## Maximum zone-centre phonon frequency without LO shift and mean nearest-neighbour distance of crystals that contain ruthenium

Calculations with PBEsol in the unnamed code provide the maximum zone-centre phonon frequency without LO shift and mean nearest-neighbour distance of the 14 crystals that contain ruthenium compiled below.

| crystal | structure | max. phonon at Γ, no LO shift (cm⁻¹) | mean nearest-neighbour distance (Å) |
|---|---|---|---|
| Ba2LaRuO6 | P-1 | 729.20 | 2.14 |
| Ba2LiRuO6 | Fm-3m | 714.19 | 2.09 |
| Ta2VRu2N5 | P-6m2 | 649.18 | 2.09 |
| TiRu2MoN4 | P3m1 | 631.12 | 2.04 |
| CoRuSi4 | C2/m | 427.68 | 2.30 |
| Al6Cu3PtRu2 | P4/mmm | 409.34 | 2.57 |
| Fe7Ru | P-6m2 | 328.31 | 2.40 |
| RuSe2 | rutile | 289.66 | 2.42 |
| Ti2TaNbRu4 | P4/mmm | 250.29 | 2.68 |
| RuMo2 | I4/mmm | 248.51 | 2.65 |
| CuAg2Ru | P3m1 | 238.69 | 2.65 |
| Rh2Ru | Immm | 226.83 | 2.64 |
| AgRu3 | Cu3Au type | 224.49 | 2.71 |
| IrRu3 | Cu3Au type | 164.62 | 2.67 |

The lowest maximum zone-centre phonon frequency without LO shift in the table is that of IrRu3 (164.62 cm⁻¹), and the highest maximum zone-centre phonon frequency without LO shift is that of Ba2LaRuO6 (729.20 cm⁻¹). For the majority of entries, a higher maximum zone-centre phonon frequency without LO shift is accompanied by a smaller mean nearest-neighbour distance. Ba2LaRuO6 and TiRu2MoN4 run counter to this trend. The maximum zone-centre phonon frequency without LO shift is 729.20 cm⁻¹ for Ba2LaRuO6 and 631.12 cm⁻¹ for TiRu2MoN4, whereas the mean nearest-neighbour distance is 2.14 Å and 2.04 Å, so that the mean nearest-neighbour distance of Ba2LaRuO6 is larger despite its higher maximum zone-centre phonon frequency without LO shift.